The volume per atom and density of 10 crystals that contain indium were calculated with r2SCAN+D3(BJ) in VASP 6.6.1, and the results are collected in the following table. Of the quantities in the table, the mean atomic mass alone is fixed by the formula and is not a calculated result.

```
crystal      structure  volume per atom (Å³)  mean atomic mass (u)  density (g/cm³)
InBi2SbTe6          Pm                 33.55                142.01             7.03
GaIn3SbAs3         R3m                 28.18                 95.09             5.60
In2O             Pn-3m                 20.95                 81.88             6.49
In4Se3S3          P2/m                 24.31                 79.24             5.41
InS               C2/m                 23.65                 73.44             5.16
Ga3In2As3N2       Imm2                 19.27                 69.16             5.96
In2As3P4N3        P3m1                 28.00                 51.69             3.07
Al2GaInP4         P3m1                 21.38                 45.30             3.52
InBN2               R3                 12.23                 38.41             5.21
InH2N             P3m1                 12.78                 32.71             4.25
```

With 33.55 Å³, InBi2SbTe6 has the largest volume per atom of all entries, whereas the volume per atom of InBN2, 12.23 Å³, is the smallest. Volume per atom and mean atomic mass are positively correlated in this set: crystals whose volume per atom is larger mostly have a higher mean atomic mass. This does not apply to every pair. In2As3P4N3 has a larger volume per atom than In2O (28.00 Å³ and 20.95 Å³) and nevertheless a lower mean atomic mass (51.69 u and 81.88 u). Averaged over the 4 crystals that contain nitrogen, the volume per atom is 18.07 Å³. For the remaining crystals the mean is 25.34 Å³.